### Table of bulk modulus and volume per atom, crystals of three elements

Calculated bulk modulus and volume per atom for 16 crystals of three elements follow. Method: PET-MAD-S 1.6, program: UPET.

| crystal | structure | bulk modulus (GPa) | volume per atom (Å³) |
|---|---|---|---|
| HfNbN2 | P-6m2 | 238.0 | 11.055 |
| Mg10Al3Sn | Cm | 46.4 | 21.600 |
| Si4GeC5 | I-4 | 199.9 | 10.657 |
| NbMo3N4 | C2/m | 286.5 | 10.222 |
| Zr5HfN6 | Cm | 239.0 | 11.941 |
| BaLi4P2 | I4_1/amd | 29.2 | 25.208 |
| Hg3SeS2 | I-4m2 | 51.0 | 27.328 |
| Ta4CN | P-3 | 251.6 | 13.536 |
| BeInN | Cmce | 68.2 | 13.689 |
| Cd3Se2S | Immm | 69.4 | 22.000 |
| TiAl2Cu | P3m1 | 95.1 | 15.063 |
| Si3Sn4Pb9 | P3m1 | 38.1 | 35.598 |
| KTlBr2 | P-3m1 | 16.4 | 36.974 |
| Zr3InN4 | Pm-3m | 209.7 | 12.331 |
| Zr3WO8 | P1 | 197.7 | 11.355 |
| TaNbSe8 | P422 | 43.8 | 23.007 |

Of all entries, NbMo3N4 shows the highest bulk modulus (286.5 GPa) and KTlBr2 the lowest (16.4 GPa). The table shows bulk modulus falling as volume per atom rises. Crystals with a larger volume per atom mostly have a lower bulk modulus. The tendency does not hold for Ta4CN and Si4GeC5. Despite a larger volume per atom (13.536 Å³ against 10.657 Å³), Ta4CN has a higher bulk modulus, 251.6 GPa against 199.9 GPa. The volume per atom of Ta4CN and BeInN is almost equal, 13.536 Å³ and 13.689 Å³. Their bulk modulus differs clearly: 251.6 GPa against 68.2 GPa.